## Crystals that contain thorium: volume per atom, density of states near the Fermi level and formation energy

The following table gives calculated values for the volume per atom, density of states near the Fermi level and formation energy of 12 crystals that contain thorium. All values come from r2SCAN+SOC calculations performed in the unnamed code.

```json
[
  {"crystal": "ThSb2 (P4/nmm)", "volume per atom (Å³)": 29.829, "DOS within 0.2 eV of the Fermi level (states/eV per atom)": 0.360, "formation energy (eV/atom)": -0.9310},
  {"crystal": "ThSbS (P4/nmm)", "volume per atom (Å³)": 25.233, "DOS within 0.2 eV of the Fermi level (states/eV per atom)": 0.400, "formation energy (eV/atom)": -1.5432},
  {"crystal": "ThSbTe (P4/nmm)", "volume per atom (Å³)": 30.276, "DOS within 0.2 eV of the Fermi level (states/eV per atom)": 0.413, "formation energy (eV/atom)": -1.2135},
  {"crystal": "ThPb2 (P4/nmm)", "volume per atom (Å³)": 31.025, "DOS within 0.2 eV of the Fermi level (states/eV per atom)": 0.548, "formation energy (eV/atom)": -0.3643},
  {"crystal": "Th2Ge (I4/mcm)", "volume per atom (Å³)": 27.940, "DOS within 0.2 eV of the Fermi level (states/eV per atom)": 0.642, "formation energy (eV/atom)": -0.6496},
  {"crystal": "Th2Si (I4/mcm)", "volume per atom (Å³)": 27.210, "DOS within 0.2 eV of the Fermi level (states/eV per atom)": 0.662, "formation energy (eV/atom)": -0.5696},
  {"crystal": "Th2Sn (I4/mcm)", "volume per atom (Å³)": 31.285, "DOS within 0.2 eV of the Fermi level (states/eV per atom)": 0.699, "formation energy (eV/atom)": -0.5267},
  {"crystal": "ThRh3 (Cu3Au type)", "volume per atom (Å³)": 17.254, "DOS within 0.2 eV of the Fermi level (states/eV per atom)": 0.836, "formation energy (eV/atom)": -0.7453},
  {"crystal": "Th2Ga (I4/mcm)", "volume per atom (Å³)": 27.681, "DOS within 0.2 eV of the Fermi level (states/eV per atom)": 0.882, "formation energy (eV/atom)": -0.4308},
  {"crystal": "Th2Cu (I4/mcm)", "volume per atom (Å³)": 25.455, "DOS within 0.2 eV of the Fermi level (states/eV per atom)": 1.075, "formation energy (eV/atom)": -0.0985},
  {"crystal": "ThSi (CsCl type)", "volume per atom (Å³)": 24.029, "DOS within 0.2 eV of the Fermi level (states/eV per atom)": 1.263, "formation energy (eV/atom)": -0.3741},
  {"crystal": "Th3Na (Cu3Au type)", "volume per atom (Å³)": 32.053, "DOS within 0.2 eV of the Fermi level (states/eV per atom)": 1.286, "formation energy (eV/atom)": 0.4054}
]
```

The density of states near the Fermi level is highest for Th3Na, with 1.286 states/eV per atom, and lowest for ThSb2, with 0.360 states/eV per atom. A higher density of states near the Fermi level is usually accompanied by a higher formation energy in this table. Not every pair follows the trend. ThRh3, whose density of states near the Fermi level is higher than that of ThPb2 (0.836 states/eV per atom versus 0.548 states/eV per atom), has a formation energy of -0.7453 eV/atom, which is lower than the -0.3643 eV/atom found for ThPb2. Along the series Th2Si 0.662 states/eV per atom, Th2Ge 0.642 states/eV per atom, Th2Sn 0.699 states/eV per atom, which differ only in one element from the same group, the density of states near the Fermi level rises at some steps and falls at others.